For 16 sheets that contain sulfur, the table gives ionisation energy and band gap. The values come from HSE06@PBE calculations that I run in GPAW. I relaxed the crystal structures beforehand with PBE+D3(BJ), a different method from the one behind these values.

```
crystal                     form  ionisation energy (eV)  band gap (eV)
Bi2Te2S                 3 layers                    5.15            0.7
MoTeS                   4 layers                    5.31            0.5
Sb4Se3S3                3 layers                    5.32            0.5
WS2        turned 180°, S over W                    5.48            1.9
WMo2Se4S2           single layer                    5.52            2.2
Hf4Se5S3            single layer                    6.13            1.5
GaS          parallel, S over Ga                    6.45            2.8
ZrHfSeS3            single layer                    6.50            1.7
PtS2       turned 180°, S over S                    6.62            2.1
BiSbS2I2                2 layers                    6.67            2.3
HgSbS3                  2 layers                    6.71            1.8
ZrHf2S6                 4 layers                    6.85            1.9
Zr2HfS6                 2 layers                    6.89            2.0
Pd3P2S8                 2 layers                    7.22            2.8
AgSO3F              single layer                    8.10            4.1
HgSO4                   2 layers                    8.42            3.7
```

I see a tendency for the ionisation energy to be higher in crystals whose band gap is larger. Compare WMo2Se4S2 with HgSbS3. The band gap is 2.2 eV for WMo2Se4S2 and 1.8 eV for HgSbS3. The ionisation energy is 5.52 eV and 6.71 eV. So WMo2Se4S2 has the larger band gap and yet the lower ionisation energy.